Overview of effective electron mass, band gap and effective hole mass in crystals of space group R3m

This page collects the effective electron mass, band gap and effective hole mass of 12 crystals of space group R3m, as calculated with LDA in Quantum ESPRESSO.

| crystal | electron mass (mₑ) | band gap (eV) | hole mass (mₑ) |
|---|---|---|---|
| ScZnAlO4 | 0.420 | 3.34 | 1.720 |
| CsRbIn2Br3F3 | 0.646 | 2.30 | 1.234 |
| ZrSiC2 | 0.482 | 0.91 | 0.741 |
| NbBiC2 | 0.451 | 0.40 | 0.628 |
| MgZn4S5 | 0.178 | 2.17 | 0.427 |
| Al3InP4 | 0.333 | 1.02 | 0.329 |
| BeHgS2 | 0.131 | 0.76 | 0.313 |
| Al3GaAsP3 | 0.336 | 1.24 | 0.284 |
| B2SbAs | 0.303 | 0.64 | 0.227 |
| Ga5AsP4 | 0.312 | 1.19 | 0.194 |
| Ga3AlAs4 | 0.044 | 0.67 | 0.104 |
| AlIn4As2P3 | 0.037 | 0.36 | 0.083 |

There is a general tendency here: where the effective hole mass is larger, the effective electron mass is usually larger as well. One exception is MgZn4S5 against Al3GaAsP3: MgZn4S5 has the larger effective hole mass (0.427 mₑ against 0.284 mₑ), yet its effective electron mass is smaller, at 0.178 mₑ compared with 0.336 mₑ.

BeHgS2 and Ga5AsP4 go against the tendency as well. With 0.313 mₑ, BeHgS2 has the larger effective hole mass (the figure for Ga5AsP4 is 0.194 mₑ), but at 0.131 mₑ its effective electron mass is smaller than that of Ga5AsP4, 0.312 mₑ. Of all the entries, CsRbIn2Br3F3 comes out with the largest effective electron mass (0.646 mₑ) and AlIn4As2P3 with the smallest effective electron mass (0.037 mₑ).

LDA tends to give band gaps that are smaller than those measured.